### Crystals of four elements compared by density, minimum optical phonon frequency and maximum zone-centre phonon frequency without LO shift

MACE calculations at the MACE-MPA-0 level gave the density, minimum optical phonon frequency and maximum zone-centre phonon frequency without LO shift of the 11 crystals of four elements listed here.

<table>
<tr><th>crystal</th><th>density (g/cm³)</th><th>min. optical phonon at Γ (cm⁻¹)</th><th>max. phonon at Γ, no LO shift (cm⁻¹)</th></tr>
<tr><td>Zr6SiGeO16 (C2)</td><td>5.5</td><td>88.0</td><td>787.73</td></tr>
<tr><td>TiNi4GeO8 (F-43m)</td><td>5.4</td><td>144.0</td><td>730.26</td></tr>
<tr><td>Sr2ZrRuO6 (C2/m)</td><td>5.7</td><td>60.4</td><td>715.37</td></tr>
<tr><td>BaCaTiO4 (I4mm)</td><td>4.8</td><td>-93.8</td><td>592.70</td></tr>
<tr><td>LaYCO (R3m)</td><td>6.2</td><td>97.8</td><td>462.04</td></tr>
<tr><td>AlInAsP (Pmn2_1)</td><td>4.1</td><td>67.1</td><td>409.56</td></tr>
<tr><td>W2Mo2Si7Ge (Pm)</td><td>8.4</td><td>123.0</td><td>390.91</td></tr>
<tr><td>NiPdRu2Si4 (Pm)</td><td>7.3</td><td>103.3</td><td>375.55</td></tr>
<tr><td>Co3PdSi3Ge (Pm)</td><td>7.1</td><td>115.1</td><td>372.85</td></tr>
<tr><td>MnFe2Co4Ni5 (Pmm2)</td><td>8.6</td><td>107.0</td><td>249.16</td></tr>
<tr><td>SbAsTe2Se (Imm2)</td><td>6.3</td><td>-73.5</td><td>152.01</td></tr>
</table>

The density ranges from 4.1 g/cm³ for AlInAsP to 8.6 g/cm³ for MnFe2Co4Ni5. As a rule, a higher density goes with a lower maximum zone-centre phonon frequency without LO shift in this table. Compare Zr6SiGeO16 and AlInAsP: the density is 5.5 g/cm³ against 4.1 g/cm³, the maximum zone-centre phonon frequency without LO shift 787.73 cm⁻¹ against 409.56 cm⁻¹, so Zr6SiGeO16 combines a higher density with a maximum zone-centre phonon frequency without LO shift that is higher. Likewise, W2Mo2Si7Ge has a higher density than SbAsTe2Se (8.4 g/cm³ against 6.3 g/cm³), while its maximum zone-centre phonon frequency without LO shift is higher: 390.91 cm⁻¹ against 152.01 cm⁻¹. LaYCO (6.2 g/cm³) and SbAsTe2Se (6.3 g/cm³) nearly match in density. In maximum zone-centre phonon frequency without LO shift they differ clearly, 462.04 cm⁻¹ against 152.01 cm⁻¹. The 5 crystals that contain oxygen have a mean density of 5.5 g/cm³, the others one of 7.0 g/cm³.

Negative entries in the phonon table stand for imaginary frequencies and indicate that the structure is unstable in this form.